# Calculated density of states near the Fermi level, mean nearest-neighbour distance and density: crystals that contain rhodium

The table below collects the density of states near the Fermi level, mean nearest-neighbour distance and density for 15 crystals that contain rhodium, computed with r2SCAN in the unnamed plane-wave code. One column doesn't come from the calculations at all. The mean atomic mass follows directly from each formula.

```
crystal,structure,DOS within 0.2 eV of the Fermi level (states/eV per atom),mean atomic mass (u),mean nearest-neighbour distance (Å),density (g/cm³)
YRh2,cubic Laves,0.54,98.2,2.80,9.29
LuRh3B2,P6/mmm,0.38,84.2,2.34,10.87
Al3CuPtRh,P4mm,0.34,73.7,2.59,9.05
PtRh,R-3m,1.64,149.0,2.74,17.04
RhRu3,Cu3Au type,0.92,101.5,2.68,12.43
AlRh,R-3m,0.65,64.9,2.57,7.76
LaRh2B2C,I4/mmm,0.33,63.1,1.95,8.08
Al3Ni2Rh,P-3m1,0.54,50.2,2.51,6.76
Al3Rh5,Cmmm,0.53,74.4,2.56,9.14
Ti3Co4Rh,R-3m,0.70,60.3,2.39,8.03
NbAlCuRh,P4mm,0.59,71.6,2.60,8.40
HfRh3,Cu3Au type,0.79,121.8,2.77,13.48
Rh2W,Cmcm,0.78,129.9,2.68,15.11
SrRh2P2,I4/mmm,0.58,71.1,2.53,6.40
NbAl5Rh4,P4/mmm,0.29,63.9,2.60,7.64
```

Broadly, crystals with a higher mean atomic mass also have a larger mean nearest-neighbour distance, though not every pair follows this. Not every pair fits. With 84.2 u, LuRh3B2 has a higher mean atomic mass than NbAl5Rh4 (63.9 u), and still its mean nearest-neighbour distance of 2.34 Å is smaller than that of NbAl5Rh4, 2.60 Å. Nothing in the table has a mean nearest-neighbour distance above that of YRh2, 2.80 Å, or below that of LaRh2B2C, 1.95 Å.